Substitution energy, change in volume per atom and distance to the site's neighbours in point defects in crystals that contain tellurium

This entry lists 11 point defects in crystals that contain tellurium together with their substitution energy, change in volume per atom and distance to the site's neighbours, which I obtained from PBE+D3(BJ) calculations in GPAW.

<table>
<tr><th>crystal</th><th>crystal structure</th><th>defect</th><th>substitution energy (eV)</th><th>change in volume (%)</th><th>mean distance to neighbours (Å)</th></tr>
<tr><td>BiSbTe2Se</td><td>R3m</td><td>Br-doped, cell of 30 atoms</td><td>−0.281</td><td>0.39</td><td>3.0689</td></tr>
<tr><td>Bi4Te3S3</td><td>R3m</td><td>Se-doped, cell of 30 atoms</td><td>0.215</td><td>0.62</td><td>3.0427</td></tr>
<tr><td>ZrSnTe4</td><td>P-3m1</td><td>Sb-doped, cell of 24 atoms</td><td>0.372</td><td>−0.12</td><td>2.9629</td></tr>
<tr><td>NbTeS</td><td>P-6m2</td><td>Bi-doped, cell of 24 atoms</td><td>2.520</td><td>4.47</td><td>2.9173</td></tr>
<tr><td>HfTaTe2Se2</td><td>Pm</td><td>Br-doped, cell of 24 atoms</td><td>−0.059</td><td>1.28</td><td>2.7823</td></tr>
<tr><td>GaTe</td><td>P6_3/mmc</td><td>Cd-doped, cell of 32 atoms</td><td>0.671</td><td>0.12</td><td>2.7155</td></tr>
<tr><td>Te</td><td>P3_121</td><td>Se-doped, cell of 27 atoms</td><td>−0.021</td><td>−1.24</td><td>2.6828</td></tr>
<tr><td>NbWTe2Se2</td><td>P3m1</td><td>V-doped, cell of 24 atoms</td><td>−0.431</td><td>−0.22</td><td>2.5958</td></tr>
<tr><td>W4TeS7</td><td>P3m1</td><td>Cl-doped, cell of 36 atoms</td><td>1.732</td><td>0.38</td><td>2.5356</td></tr>
<tr><td>W4Te3S5</td><td>P3m1</td><td>Nb-doped, cell of 36 atoms</td><td>−1.379</td><td>−0.16</td><td>2.4648</td></tr>
<tr><td>Ga2TeSe</td><td>P-6m2</td><td>As-doped, cell of 32 atoms</td><td>0.835</td><td>−2.21</td><td>2.4401</td></tr>
</table>

Where the distance to the site's neighbours is larger, the change in volume per atom tends to be larger too, with some exceptions. Compare Br-doped BiSbTe2Se with Bi-doped NbTeS: the first has the larger distance to the site's neighbours (3.0689 Å against 2.9173 Å) and still the smaller change in volume per atom (0.39 % against 4.47 %). Another case that does not fit is Sb-doped ZrSnTe4 compared with Br-doped HfTaTe2Se2. The distance to the site's neighbours of Sb-doped ZrSnTe4 is larger (2.9629 Å for Sb-doped ZrSnTe4, 2.7823 Å for Br-doped HfTaTe2Se2), while its change in volume per atom is smaller (−0.12 % for Sb-doped ZrSnTe4, 1.28 % for Br-doped HfTaTe2Se2). The distance to the site's neighbours ranges from 2.4401 Å for As-doped Ga2TeSe to 3.0689 Å for Br-doped BiSbTe2Se.